Crystals of three elements: bulk modulus, Young's modulus, transverse speed of sound and formation energy

The table lists the bulk modulus, Young's modulus, transverse speed of sound and formation energy of 9 crystals of three elements. All values were calculated with PBEsol in VASP.

| crystal | structure | bulk modulus (GPa) | Young's modulus (GPa) | transverse speed of sound (km/s) | formation energy (eV/atom) |
|---|---|---|---|---|---|
| CsPbI3 | cubic perovskite | 17.41 | 19.5 | 1.23 | −1.155 |
| Cd4HgS5 | R3m | 61.35 | 47.0 | 1.78 | −0.529 |
| Ni2RuSi6 | P-3m1 | 162.43 | 144.7 | 3.19 | −0.435 |
| NbMnO4 | I-4m2 | 158.16 | 138.8 | 3.22 | −2.274 |
| Sc3PbC | Pm-3m | 105.02 | 196.8 | 3.60 | −0.751 |
| LaSc3P4 | Pm-3m | 89.31 | 138.6 | 3.72 | −1.395 |
| GaAlN2 | Pmn2_1 | 196.10 | 285.4 | 4.89 | −1.069 |
| Al4PN3 | Cm | 151.05 | 197.6 | 5.08 | −1.008 |
| Sc3AlN4 | Cmmm | 219.66 | 385.9 | 6.10 | −1.833 |

Crystals with a higher transverse speed of sound mostly have a higher Young's modulus as well. LaSc3P4 and Ni2RuSi6 form an exception. LaSc3P4 has the higher transverse speed of sound of the two, with 3.72 km/s against 3.19 km/s. Its Young's modulus, however, is lower, with 138.6 GPa against 144.7 GPa.